Table of effective electron mass, lattice parameter a and effective hole mass for crystals of space group I-4 that contain sulfur

The table lists the effective electron mass, lattice parameter a and effective hole mass of 6 crystals of space group I-4 that contain sulfur. All values were calculated with optB88-vdW in CP2K 2026.2. Whether each of these crystals can be made is not shown by these calculations. Some have so far existed only on paper.

| crystal | electron mass (mₑ) | a (Å) | hole mass (mₑ) |
|---|---|---|---|
| Li2GaInS4 | 0.32 | 5.6496 | 0.663 |
| InPS4 | 0.35 | 5.6581 | 0.844 |
| YPS4 | 1.55 | 6.2537 | 0.673 |
| LaLuNb2S8 | 1.30 | 6.3228 | 0.883 |
| Na2GaInS4 | 0.27 | 6.4965 | 0.636 |
| K2GaInS4 | 0.34 | 7.1474 | 0.733 |

No crystal in the table has a lattice parameter a above that of K2GaInS4, which is 7.1474 Å. None has a lattice parameter a below that of Li2GaInS4, which is 5.6496 Å. In this table, the lattice parameter a and the effective electron mass show no clear relation. Going down the group in Li2GaInS4 5.6496 Å, Na2GaInS4 6.4965 Å, K2GaInS4 7.1474 Å, the lattice parameter a increases step by step.